Consider the 12 crystals of three elements in the table below, whose Young's modulus, mean nearest-neighbour distance and transverse speed of sound have been obtained from PBEsol calculations run in GPAW.

| crystal | Young's modulus (GPa) | mean nearest-neighbour distance (Å) | transverse speed of sound (km/s) |
|---|---|---|---|
| AlInO3 (R3c) | 260 | 1.94 | 4.1 |
| TaVC (P3m1) | 330 | 2.08 | 3.4 |
| VGaC2 (P6_3mc) | 152 | 1.91 | 3.4 |
| Nb2MnGe (Ama2) | 253 | 2.50 | 3.3 |
| HfWO5 (Pmma) | 228 | 1.92 | 3.2 |
| NaLi5As2 (P3m1) | 59 | 2.60 | 3.2 |
| ZrTiSi2 (Pmmm) | 136 | 2.70 | 3.2 |
| YNiSb (half-Heusler) | 156 | 2.71 | 2.9 |
| CsBiO3 (cubic perovskite) | 162 | 2.34 | 2.9 |
| HfZnO3 (R-3) | 119 | 2.04 | 2.3 |
| Lu2Mg3Sc (P-3m1) | 68 | 3.13 | 2.2 |
| Hg4Te3Se (P-4m2) | 37 | 2.77 | 1.3 |

There is a general tendency for the transverse speed of sound to be higher in crystals whose Young's modulus is higher, even if not every pair follows it. One exception is HfWO5 compared with VGaC2. Its Young's modulus of 228 GPa exceeds the 152 GPa of VGaC2, while its transverse speed of sound of 3.2 km/s is lower than the 3.4 km/s of VGaC2.